## Mean nearest-neighbour distance, density and formation energy of crystals that contain platinum

I ran 14 crystals that contain platinum through VASP 6.6.1 at the r2SCAN level. The table gives their mean nearest-neighbour distance, density and formation energy.

```
crystal,structure,mean nearest-neighbour distance (Å),density (g/cm³),formation energy (eV/atom)
Hf3Pt4,I4/mmm,2.727,17.3,-1.061
LaCuPt4,Cmmm,2.700,15.1,-0.788
PtIrGe2,Pmn2_1,2.473,13.9,-0.465
Hf4AlGaPt2,Pmmm,2.880,13.9,-0.709
PtIrSiGe,Pmn2_1,2.436,13.3,-0.607
HfPtGe2,Pmn2_1,2.621,12.1,-0.530
Sr2PdPt3,R-3m,2.924,12.0,-0.884
La2Ag3Pt3,Amm2,2.872,11.5,-0.606
PtGe2,I4/mmm,2.561,11.0,0.134
La2Cd3Pt3,Amm2,2.906,10.9,-0.701
PtSi,wurtzite,2.327,9.6,-0.415
Ni2PdPtSi2Ge2,Pm,2.356,9.1,-0.436
Ti3Pt,Pm-3n,2.587,8.9,-0.699
Co2Pt3Si10,I4/mmm,2.373,7.5,-0.442
```

The formation energy ranges from −1.061 eV/atom for Hf3Pt4 to 0.134 eV/atom for PtGe2. Formation energy and mean nearest-neighbour distance tend to go opposite ways. Where the formation energy is higher, the mean nearest-neighbour distance is usually smaller. Co2Pt3Si10 and PtGe2 are a counterexample. With 0.134 eV/atom against −0.442 eV/atom, PtGe2 has the higher formation energy. But its mean nearest-neighbour distance is larger: 2.561 Å, against 2.373 Å for Co2Pt3Si10.